# Films that contain tungsten: calculated density of states near the Fermi level and work function

Here we have 11 films that contain tungsten, and for each of them the density of states near the Fermi level and work function as calculated with r2SCAN+rVV10. The calculations were run in VASP. The structures used here were not relaxed with the same method. They had been relaxed earlier with PBEsol.

| crystal | crystal structure | film | DOS within 0.2 eV of the Fermi level (states/eV per atom) | work function (eV) |
|---|---|---|---|---|
| TiW(010) | Cmmm | 4.5 Å | 1.6 | 4.83 |
| TaW2Mo(001) | C2/c | 6.8 Å | 0.9 | 4.84 |
| Ga5W2(100) | P4/mbm | 4.5 Å | 0.3 | 4.52 |
| VW2CN2(010) | Amm2 | 4.3 Å | 0.7 | 4.40 |
| Rb2WCl6(111) | Fm-3m | 5.7 Å | 1.3 | 4.05 |
| ZrWN2(11-20) | P-6m2 | 7.3 Å | 0.3 | 2.82 |
| TiAl5AgW2(010) | Fmm2 | 13.5 Å | 0.6 | 4.52 |
| WGe2(001) | I4/mmm | 8.2 Å | 0.6 | 4.71 |
| WMoSi4(010) | Cmmm | 15.6 Å | 0.2 | 4.65 |
| Nb4WO5(110) | – | 10 Å, W at the surface | 0.6 | 4.34 |
| W4Mo(100) | C2/m | 19.3 Å | 0.5 | 4.43 |

In this set, the work function does not follow the density of states near the Fermi level in any recognisable way. The highest density of states near the Fermi level in the table belongs to TiW(010), at 1.6 states/eV per atom, and the lowest to WMoSi4(010), at 0.2 states/eV per atom.